The table below lists the density, formation energy and mean nearest-neighbour distance of 10 crystals that contain vanadium, calculated with PBEsol in Quantum ESPRESSO. No calculation was needed for the mean atomic mass, which is given by the formula. Keep in mind that a calculation like this cannot tell whether each of these crystals can be made, and some are known only on paper.

| crystal | mean atomic mass (u) | density (g/cm³) | formation energy (eV/atom) | mean nearest-neighbour distance (Å) |
|---|---|---|---|---|
| VCrB4 (Immm) | 24 | 5.4 | -0.591 | 1.8956 |
| Na2VOsO6 (R-3) | 38 | 6.0 | -1.832 | 1.9982 |
| TiVSi2 (Pmmm) | 39 | 4.8 | -0.495 | 2.5339 |
| V2CdSnO6 (R3) | 43 | 5.9 | -1.875 | 1.9405 |
| HfV2WN4 (P3m1) | 65 | 11.2 | -1.124 | 2.1109 |
| V2TlS2 (I4/mmm) | 74 | 6.7 | -0.698 | 2.5380 |
| VPd (P4/mmm) | 79 | 9.6 | -0.223 | 2.6534 |
| Nb3V (Fm-3m) | 82 | 8.3 | 0.049 | 2.7721 |
| TaV (P2_1/m) | 116 | 12.5 | 0.072 | 2.6307 |
| TaVRe (Imma) | 139 | 15.1 | -0.267 | 2.6608 |

At the top of the range in mean nearest-neighbour distance sits Nb3V with 2.7721 Å, and at the bottom VCrB4 with 1.8956 Å. As a rule, the mean atomic mass tends to be higher where the mean nearest-neighbour distance is larger. An example that does not fit is Na2VOsO6, whose mean nearest-neighbour distance (1.9982 Å) is larger than that of V2CdSnO6 (1.9405 Å), although its mean atomic mass (38 u) is lower than that of V2CdSnO6 (43 u). With 2.6534 Å and 2.6608 Å, VPd and TaVRe are nearly equal in mean nearest-neighbour distance, yet the mean atomic mass is 79 u for VPd and 139 u for TaVRe.